# Computed distance to the site's neighbours and change in volume per atom of tungsten-doped crystals

This table gives the distance to the site's neighbours and change in volume per atom of 8 tungsten-doped crystals. The values are results of calculations with r2SCAN in the unnamed plane-wave code.

```
crystal,crystal structure,defect,mean distance to neighbours (Å),change in volume (%)
CdSiP2,I-42d,"W-doped, cell of 32 atoms",2.3630,-1.16
Nb4O5,P4_2/nmc,"W-doped, cell of 36 atoms",2.1148,-0.49
BaSi2,Pnma,"W-doped, cell of 24 atoms",2.6174,-0.24
ZnS,P6_3mc,"W-doped, cell of 48 atoms",2.3362,0.33
ReO3,ReO3 type,"W-doped, cell of 32 atoms",1.8918,0.46
SrTiO3,cubic perovskite,"W-doped, cell of 40 atoms",1.9354,0.96
SiC,zinc blende,"W-doped, cell of 54 atoms",2.0210,1.44
TiO2,Pnma,"W-doped, cell of 24 atoms",1.9803,1.49
```

The distance to the site's neighbours reaches its maximum for W-doped BaSi2 and its minimum for W-doped ReO3. The two values are 2.6174 Å and 1.8918 Å. An inverse trend is visible. Crystals with a larger change in volume per atom mostly show a smaller distance to the site's neighbours. W-doped SiC is an exception. Its change in volume per atom is larger than that of W-doped ReO3 (1.44 % against 0.46 %). Yet its distance to the site's neighbours, 2.0210 Å, is larger than that of W-doped ReO3, 1.8918 Å.